Calculations with PET-OMAD-S in UPET 0.3.1 gave the maximum zone-centre phonon frequency without LO shift and lattice parameter a of 6 crystals of space group I4_1/amd that contain indium, which are listed here.

| crystal | max. phonon at Γ, no LO shift (cm⁻¹) | a (Å) |
|---|---|---|
| InPO4 | 1028.56 | 6.708 |
| VInO4 | 901.23 | 6.814 |
| TaInO4 | 875.01 | 6.457 |
| LiInO2 | 555.12 | 4.331 |
| ScInN2 | 511.69 | 4.587 |
| In | 123.08 | 5.849 |

Of the crystals listed, InPO4 has the highest maximum zone-centre phonon frequency without LO shift (1028.56 cm⁻¹) and In the lowest maximum zone-centre phonon frequency without LO shift (123.08 cm⁻¹). Where the maximum zone-centre phonon frequency without LO shift is higher, the lattice parameter a is usually larger as well. The tendency does not hold for LiInO2 and In. Although LiInO2 has the higher maximum zone-centre phonon frequency without LO shift, 555.12 cm⁻¹ compared with 123.08 cm⁻¹, its lattice parameter a of 4.331 Å is smaller than the 5.849 Å of In.